## Notes on density of states near the Fermi level, volume per atom and formation energy of crystals that contain nickel

The table below lists the density of states near the Fermi level, volume per atom and formation energy of 14 crystals that contain nickel, which I calculated with PBEsol in VASP. The mean atomic mass in the table is not a calculated result. It follows from the formula.

| crystal | structure | mean atomic mass (u) | DOS within 0.2 eV of the Fermi level (states/eV per atom) | volume per atom (Å³) | formation energy (eV/atom) |
|---|---|---|---|---|---|
| Ni3IrSi4 | Pm | 60.1 | 0.27 | 12.502 | −0.63 |
| Ni3PdSn4 | Pm | 94.7 | 0.29 | 17.010 | −0.33 |
| Ni2SiGe | Pmm2 | 54.5 | 0.31 | 12.069 | −0.39 |
| NiGe2 | CdI2 type | 68.0 | 0.36 | 14.752 | −0.08 |
| NiAg5Sn2 | Pm | 104.4 | 0.37 | 17.159 | −0.01 |
| NiRu3Si3Ge | Pm | 64.8 | 0.38 | 13.274 | −0.54 |
| SrTiNi2P2 | R3m | 52.5 | 0.39 | 16.748 | −0.78 |
| CdNi3P | Pm-3m | 63.9 | 0.45 | 14.133 | −0.10 |
| NiAgSbCl | R3m | 80.9 | 0.56 | 19.355 | −0.10 |
| MnFeNi3Pd3 | P2/m | 75.8 | 0.69 | 12.512 | −0.08 |
| CaCoNiSi2 | I-4m2 | 42.8 | 0.73 | 14.687 | −0.67 |
| ZrTi2Ni2Si3 | Pm | 48.6 | 0.99 | 14.258 | −0.53 |
| FeNiPt2 | Pmmm | 126.2 | 1.08 | 13.109 | −0.18 |
| CoNi6Pt | Fm-3m | 75.8 | 1.54 | 11.093 | −0.01 |

In this set, knowing the volume per atom of a crystal tells me little about its mean atomic mass. NiRu3Si3Ge and FeNiPt2 have nearly the same volume per atom (13.274 Å³ and 13.109 Å³) but clearly different mean atomic masses: 64.8 u and 126.2 u.